Densities of states near the Fermi level, crystals of three elements

For 7 crystals of three elements, densities of states near the Fermi level as calculated with RPBE using GPAW 26.7.0. The structures used had been relaxed with PBE. Mean atomic mass comes from the formula alone.

| crystal | mean atomic mass (u) | DOS within 0.2 eV of the Fermi level (states/eV per atom) |
|---|---|---|
| Fe4PdPt3 (Cmmm) | 114 | 0.7 |
| Ga2GeTe4 (I-4m2) | 103 | 0.6 |
| Ga2Ni3Ag3 (Pmmm) | 80 | 0.4 |
| Mg3PbS4 (Pm-3m) | 51 | 0.0 |
| GaMoSi (P3_212) | 65 | 0.5 |
| YZnPb (Imma) | 120 | 0.7 |
| Co2PtSi6 (Immm) | 53 | 0.3 |

On the whole, the higher the density of states near the Fermi level, the higher the mean atomic mass. An exception is GaMoSi: its density of states near the Fermi level is higher than that of Ga2Ni3Ag3 (0.5 states/eV per atom against 0.4 states/eV per atom), yet its mean atomic mass is lower (65 u against 80 u).